**Computed band gaps for crystals of space group Cm that contain oxygen**

For 6 crystals of space group Cm that contain oxygen, the table gives the band gaps as obtained from PBE0 calculations carried out with the unnamed code. These calculations start from structures relaxed with r2SCAN, not with the method used for the properties themselves. The column with the mean atomic mass is taken from the formula of each crystal rather than computed.

| crystal | mean atomic mass (u) | band gap (eV) |
|---|---|---|
| Hf2TiVO8 | 48.6 | 3.529 |
| NbIn2SbO8 | 47.7 | 4.375 |
| NbGa2SbO8 | 40.2 | 5.117 |
| TaNbAl2O8 | 38.0 | 5.383 |
| Sc2NbSbO8 | 36.0 | 5.694 |
| NbAl2SbO8 | 33.1 | 5.614 |

There is a general tendency in the table for the band gap to be smaller when the mean atomic mass is higher. An exception is found in Sc2NbSbO8 and NbAl2SbO8, where the crystal with the higher mean atomic mass, Sc2NbSbO8 (36.0 u against 33.1 u), has the larger band gap, 5.694 eV against 5.614 eV. Only one element differs between the members of the series NbAl2SbO8 5.614 eV, NbGa2SbO8 5.117 eV, NbIn2SbO8 4.375 eV, moving down a group, and the band gap decreases throughout.